### Worked example: band gaps of crystals that contain boron

For this exercise, 8 crystals that contain boron were calculated with r2SCAN in Quantum ESPRESSO, and the table gives their band gaps. The crystal structures used here had been relaxed beforehand with PBE+D3(BJ). The mean atomic mass in the table is simply derived from the formula of each crystal.

| crystal | structure | band gap (eV) | mean atomic mass (u) |
|---|---|---|---|
| AlB5N6 | P-62m | 3.97 | 13.8 |
| AlB5N6 | P-6m2 | 3.01 | 13.8 |
| AlB7N8 | Amm2 | 2.82 | 13.4 |
| AlBN2 | P-3m1 | 2.68 | 16.5 |
| AlB3P4 | Pmm2 | 0.33 | 22.9 |
| AlB3P4 | C2/m | 0.00 | 22.9 |
| AlB5P6 | P-62m | 0.00 | 22.2 |
| AlB3PN3 | P3m1 | 0.00 | 16.6 |

Of the crystals in the table, 4 contain phosphorus. Their mean band gap is 0.08 eV, compared with 3.12 eV for all the others. If we order the crystals by band gap, the mean atomic mass mostly falls along the list. A case that runs against it is AlB3P4 (Pmm2), whose band gap of 0.33 eV exceeds the 0.00 eV of AlB3PN3, while its mean atomic mass of 22.9 u is higher than the value for AlB3PN3, 16.6 u.